**Maximum atomic spin moments of crystals that contain palladium**

The table lists maximum atomic spin moments for 7 crystals that contain palladium, calculated with PBE in GPAW 26.7.0. The geometries were taken from an earlier relaxation with LDA. The column for mean atomic mass is taken from the formula, not from the calculations.

| crystal | max. spin moment of an atom (μB) | mean atomic mass (u) |
|---|---|---|
| Mn3Pd3Si2Ge (P-6) | 3.1 | 68 |
| Mn3Pd3SiGe2 (P-62m) | 3.1 | 73 |
| MnPdSi (P-62m) | 3.0 | 63 |
| MnPdGe (P-62m) | 3.2 | 78 |
| MnPd3B2C2 (P-6m2) | 1.7 | 52 |
| MnPd (CsCl type) | 3.6 | 81 |
| Fe7Pd (Im-3m) | 2.5 | 62 |

Crystals with a higher mean atomic mass mostly have a larger maximum atomic spin moment as well. No crystal here exceeds the maximum atomic spin moment of MnPd, which is 3.6 μB, and none falls below that of MnPd3B2C2, which is 1.7 μB.